# Point defects in crystals that contain potassium: calculated change in volume per atom and maximum gap near the Fermi level

The table below lists the change in volume per atom and maximum gap near the Fermi level of 11 point defects in crystals that contain potassium, calculated with PBEsol in VASP 6.6.1.

```
crystal    crystal structure                                              defect  change in volume (%)  max. gap near the Fermi level (eV)
RbK2Cl3                 Immm                                              25% Ba                   7.2                                4.72
KLaSiS4               P2_1/m                          Ba-doped, cell of 28 atoms                   1.1                                2.23
KI                      Immm  12.5% Te, −2.25% biaxial strain in the (110) plane                   0.6                                3.00
KAlSiO4                 P31c                                            16.7% Ba                   0.4                                4.37
KTaO3       cubic perovskite                          Ti-doped, cell of 40 atoms                  -0.3                                2.05
KNbO3                   Amm2        25% W, −1% biaxial strain in the (100) plane                  -0.4                                1.46
KNaTaNbO6              F-43m                           W-doped, cell of 40 atoms                  -0.6                                1.60
RbKSn2O3                R-3m    12.5% Sb, +1% biaxial strain in the (0001) plane                  -0.9                                0.84
KNa4CuSb2               R-3m                          Ge-doped, cell of 32 atoms                  -1.1                                0.47
KS                     P-62m                           N-doped, cell of 36 atoms                  -1.5                                0.65
K2PtCl6                Fm-3m                          Sr-doped, cell of 36 atoms                  -2.6                                1.55
```

There is a general trend for the change in volume per atom and the maximum gap near the Fermi level to rise together, although it does not hold for every crystal. The trend has exceptions. Ba-doped KLaSiS4 has a larger change in volume per atom than KAlSiO4 with 16.7% Ba (1.1 % against 0.4 %), yet its maximum gap near the Fermi level, 2.23 eV, is smaller than that of KAlSiO4 with 16.7% Ba, 4.37 eV. The tendency fails for RbKSn2O3 with 12.5% Sb and Sr-doped K2PtCl6 as well. Although RbKSn2O3 with 12.5% Sb is the one with the larger change in volume per atom, at -0.9 % versus -2.6 %, its maximum gap near the Fermi level of 0.84 eV is smaller than the 1.55 eV of Sr-doped K2PtCl6. At the two ends of the maximum gap near the Fermi level range stand RbK2Cl3 with 25% Ba, at the top with 4.72 eV, and Ge-doped KNa4CuSb2, at the bottom with 0.47 eV.